Below are volume per atom, elastic constant C33 and band gap of 10 crystals of space group P3m1 that contain sulfur. All values come from PBE+D3(BJ) calculations run in GPAW.

```json
[
  {"crystal": "NbWSe2S2", "volume per atom (Å³)": 19.14, "C33 (GPa)": 72, "band gap (eV)": 0.000},
  {"crystal": "Hf3Se5S", "volume per atom (Å³)": 23.74, "C33 (GPa)": 48, "band gap (eV)": 0.277},
  {"crystal": "GaIn5Se5S", "volume per atom (Å³)": 27.73, "C33 (GPa)": 37, "band gap (eV)": 0.320},
  {"crystal": "ZrTiSe2S2", "volume per atom (Å³)": 21.12, "C33 (GPa)": 50, "band gap (eV)": 0.000},
  {"crystal": "ZrHfSe2S2", "volume per atom (Å³)": 22.97, "C33 (GPa)": 47, "band gap (eV)": 0.453},
  {"crystal": "SiSeS", "volume per atom (Å³)": 19.32, "C33 (GPa)": 38, "band gap (eV)": 0.597},
  {"crystal": "ZrHf2Se5S", "volume per atom (Å³)": 23.84, "C33 (GPa)": 46, "band gap (eV)": 0.238},
  {"crystal": "TiSeS", "volume per atom (Å³)": 19.29, "C33 (GPa)": 55, "band gap (eV)": 0.000},
  {"crystal": "Mo4Te3Se4S", "volume per atom (Å³)": 20.86, "C33 (GPa)": 68, "band gap (eV)": 0.000},
  {"crystal": "ZrHfSeS3", "volume per atom (Å³)": 22.29, "C33 (GPa)": 46, "band gap (eV)": 0.400}
]
```

The elastic constant C33 ranges from 37 GPa for GaIn5Se5S to 72 GPa for NbWSe2S2. As a rule, though not without exceptions, a crystal with a higher elastic constant C33 has a smaller band gap. ZrHfSe2S2 and GaIn5Se5S run against this: ZrHfSe2S2 has the higher elastic constant C33 (47 GPa against 37 GPa), yet its band gap is larger, 0.453 eV against 0.320 eV.